## Calculated band gaps of crystals of space group Cm that contain sulfur

Using GPAW 26.7.0 with local orbitals with PBEsol, the band gaps were computed for 13 crystals of space group Cm that contain sulfur. The table below summarises the results. The column of mean atomic mass followed from the formula alone and was not part of the calculated results. The band gaps obtained here with PBEsol were likely to underestimate the measured ones, as is typical for this method.

| crystal | mean atomic mass (u) | band gap (eV) |
|---|---|---|
| Mg5SeS4 | 32.9 | 2.772 |
| MgZnS2 | 38.5 | 2.664 |
| Zn5SeS4 | 53.4 | 1.819 |
| Zn3Al3As2PS3 | 46.2 | 1.457 |
| Zn2Cd3S5 | 62.8 | 1.303 |
| Au5PS4Cl2 | 101.2 | 1.258 |
| Pb4Te2SeS | 149.4 | 0.904 |
| Cd5SeS4 | 76.9 | 0.850 |
| Sn4Se3S5 | 72.7 | 0.520 |
| Cd4Te2SeS | 102.0 | 0.427 |
| Cu2SnS3 | 57.0 | 0.000 |
| Hg4Te2SeS | 146.1 | 0.000 |
| Hg5SeS4 | 121.0 | 0.000 |

The mean atomic mass and the band gap generally moved in opposite directions: a higher mean atomic mass mostly went with a smaller band gap. This tendency did not hold for Pb4Te2SeS and Cu2SnS3. Although Pb4Te2SeS had the higher mean atomic mass (149.4 u against 57.0 u), its band gap of 0.904 eV was larger than the 0.000 eV of Cu2SnS3.

Each step down the group in the series Zn5SeS4 1.819 eV, Cd5SeS4 0.850 eV, Hg5SeS4 0.000 eV brought a decrease in the band gap. Splitting the table gave a mean band gap of 1.811 eV for the 4 crystals that contain zinc and of 0.748 eV for the others.